# Crystals that contain zinc and their volume per atom and band gap

This table presents the volume per atom and band gap of 12 crystals that contain zinc. The values were computed with PBE+D4 using CP2K.

```
crystal      structure  volume per atom (Å³)  band gap (eV)
MgZnO2            Cmmm                12.731           1.89
Zn3CdO4           Amm2                13.823           0.37
MgZn3CdTe5         R3m                30.596           0.92
Rb2MgZnF6       P4/mmm                14.418           4.41
Zn2CdO3           Imm2                13.506           0.15
Zn2CdSe2S        I-4m2                23.553           1.05
Zn4S3O           P-43m                17.508           1.08
ZnO           P4_2/mnm                12.721           0.77
ZnCd2Te2S         Imm2                29.254           0.55
Zn4Te2SeS        P-42m                24.754           0.95
ZnHg3       Cu3Au type                21.951           0.00
ZnCdTe2            R3m                31.669           0.70
```

Among the crystals in the table, ZnCdTe2 has the largest volume per atom, at 31.669 Å³, while ZnO has the smallest, at 12.721 Å³. Within this set, the band gap does not follow the volume per atom in any recognizable way. As is usual for PBE+D4, the calculated band gaps are likely smaller than measured ones.